**Computed values for crystals with the Heusler structure that contain gold: lattice parameter a, density, density of states near the Fermi level and Fermi velocity**

The following table gathers 10 crystals with the Heusler structure that contain gold. For each of them, the lattice parameter a, density, density of states near the Fermi level and Fermi velocity were obtained by calculation with PBE in SIESTA.

```
crystal   a (Å)  density (g/cm³)  DOS within 0.2 eV of the Fermi level (states/eV per atom)  mean Fermi velocity (×10⁵ m/s)
MgZn2Au  6.3684            9.053                                                        0.2                           14.25
Zn2CuAu  6.1681           11.075                                                        0.2                           13.99
LiZn2Au  6.1679            9.473                                                        0.2                           13.05
AlCu2Au  6.0996           10.274                                                        0.3                           12.59
Cu2AuSn  6.4116           11.158                                                        0.3                           11.05
ScZn2Au  6.3905            9.485                                                        0.3                            6.48
CaInAu2  7.0717           10.308                                                        0.4                            9.56
LuInAu2  6.9307           13.641                                                        0.4                            9.02
YInAu2   6.9978           11.584                                                        0.4                            8.34
AuPt2Sn  6.5751           16.494                                                        0.5                            8.62
```

The largest lattice parameter a in the table belongs to CaInAu2 (7.0717 Å), the smallest to AlCu2Au (6.0996 Å). The lattice parameter a tends to follow the density of states near the Fermi level. Crystals whose density of states near the Fermi level is higher mostly show a larger lattice parameter a, though not in every case. One departure from the rule is found in AlCu2Au, whose density of states near the Fermi level of 0.3 states/eV per atom is higher than the 0.2 states/eV per atom of MgZn2Au, while its lattice parameter a of 6.0996 Å is smaller than the 6.3684 Å of MgZn2Au. If we separate the 3 crystals that contain indium from the rest, the mean lattice parameter a is 7.0001 Å in the first group and 6.3116 Å in the second.

PBE usually gives volumes slightly larger than measured, and so densities slightly too low.